Computed band gaps for a set of crystals of space group Cm

The following table holds the band gaps of 8 crystals of space group Cm. The values come from calculations in CP2K with LDA. The structures used here come from a prior relaxation with r2SCAN. The calculations do not determine the mean atomic mass, which the formula gives. As a rule, LDA yields band gaps smaller than those measured.

\begin{tabular}{lrr}
\hline
crystal & band gap (eV) & mean atomic mass (u) \\
\hline
Si4GeSn7C4 & 0.000 & 66 \\
Si5GeSnC5 & 0.000 & 33 \\
MgCd7O8 & 0.000 & 59 \\
MgHg7O8 & 0.180 & 97 \\
Si10GeSn & 0.193 & 39 \\
Ge2TeSe & 0.307 & 88 \\
Ge3Sb2Te3S3 & 0.333 & 85 \\
MgZn7O8 & 0.949 & 38 \\
\hline
\end{tabular}

The series MgZn7O8 0.949 eV, MgCd7O8 0.000 eV, MgHg7O8 0.180 eV varies a single element down its group. The band gap rises at some steps and falls at others. No consistent trend connects the mean atomic mass with the band gap here. Splitting the table gives 3 crystals that contain silicon, with a mean band gap of 0.064 eV. The other crystals average 0.354 eV.